### Calculated ionisation energy and band gap of sheets that contain boron

The ionisation energy and band gap of 11 sheets that contain boron were calculated with HSE06, using VASP 6.6.1, and are collected in the table. Structural relaxation had been carried out beforehand with PBEsol.

| crystal | ionisation energy (eV) | band gap (eV) |
|---|---|---|
| BN | 6.62 | 5.6 |
| AlB3N4 | 6.39 | 5.1 |
| AlB2N3 | 6.22 | 4.8 |
| AlBN2 | 6.19 | 4.5 |
| Al3BN4 | 6.15 | 4.1 |
| AlBP2 | 5.67 | 2.3 |
| AlBAs2 | 5.48 | 2.2 |
| BP | 5.40 | 1.3 |
| AlBSb2 | 5.15 | 1.3 |
| BAs | 5.18 | 1.2 |
| BSb | 4.71 | 0.6 |

The largest band gap belongs to BN (5.6 eV) and the smallest to BSb (0.6 eV). Crystals with a higher ionisation energy mostly have a larger band gap as well. Compare BAs with AlBSb2: the ionisation energy is 5.18 eV and 5.15 eV respectively, so BAs has the higher ionisation energy, yet its band gap is smaller (1.2 eV against 1.3 eV). For the 5 crystals that contain nitrogen, the mean band gap is 4.8 eV. The remaining crystals give 1.5 eV.